Crystals of space group P3m1 that contain sulfur: calculated maximum zone-centre phonon frequency without LO shift, density and lattice parameter a

The following values of maximum zone-centre phonon frequency without LO shift, density and lattice parameter a for 14 crystals of space group P3m1 that contain sulfur are calculated, not measured. The calculations used GFN1-xTB as implemented in tblite.

| crystal | max. phonon at Γ, no LO shift (cm⁻¹) | density (g/cm³) | a (Å) |
|---|---|---|---|
| NbWMo2S8 | 441 | 5.9 | 3.2349 |
| TaW3SeS7 | 449 | 8.4 | 3.2096 |
| NbW3SeS7 | 448 | 7.7 | 3.2086 |
| ZrWSe3S | 372 | 7.2 | 3.4819 |
| W2Mo2SeS7 | 448 | 6.8 | 3.2362 |
| W2Mo2TeS7 | 448 | 7.3 | 3.2182 |
| ZrW3Se5S3 | 400 | 8.2 | 3.3591 |
| Nb2Mo2SeS7 | 396 | 5.5 | 3.2558 |
| WMoSe2S2 | 415 | 7.6 | 3.2788 |
| TaW2MoS8 | 446 | 7.3 | 3.2214 |
| NbW3Se2S6 | 441 | 8.0 | 3.2262 |
| NbW2MoS8 | 444 | 6.6 | 3.2193 |
| NbMo3Se4S4 | 368 | 6.3 | 3.2972 |
| TaWMo2S8 | 441 | 6.5 | 3.2433 |

The lattice parameter a is largest for ZrWSe3S, at 3.4819 Å, and smallest for NbW3SeS7, at 3.2086 Å. There is a broad tendency for the maximum zone-centre phonon frequency without LO shift to fall as the lattice parameter a rises, with some exceptions. Compare W2Mo2SeS7 and NbW2MoS8: the lattice parameter a is larger for W2Mo2SeS7 (3.2362 Å as opposed to 3.2193 Å), yet the maximum zone-centre phonon frequency without LO shift of W2Mo2SeS7 is higher, at 448 cm⁻¹ against 444 cm⁻¹. Calculations of this kind do not show whether all of these crystals can be made, and some exist only on paper.